## Density, lattice parameter a, formation energy and effective electron mass of crystals of space group F-43m that contain sulfur

Listed are 6 crystals of space group F-43m that contain sulfur. For each, density, lattice parameter a, formation energy and effective electron mass were calculated with PBEsol, using GPAW.

```
crystal    density (g/cm³)    a (Å)  formation energy (eV/atom)  electron mass (mₑ)
LiLu4GaS8            5.516  10.7548                      -1.730                0.25
LiLu4InS8            5.545  10.8897                      -1.739                0.24
MgSc4ZnS8            3.028  10.4885                      -1.745                0.35
LiLu4AlS8            5.325  10.7296                      -1.800                0.39
LiLu4ScS8            5.209  10.8735                      -1.937                0.53
CaSO4                1.486   8.4747                      -2.160                0.70
```

The data show a general tendency for formation energy to fall as effective electron mass rises. LiLu4GaS8 and LiLu4InS8 do not follow this tendency. The effective electron mass of LiLu4GaS8 is larger (0.25 mₑ vs. 0.24 mₑ), yet its formation energy is higher than that of LiLu4InS8 (-1.730 eV/atom vs. -1.739 eV/atom). The series LiLu4AlS8 0.39 mₑ, LiLu4GaS8 0.25 mₑ, LiLu4InS8 0.24 mₑ differs in a single element, taken from successive rows of one group. Effective electron mass decreases throughout. The data say nothing about whether the crystals can be prepared. Some of them are purely hypothetical.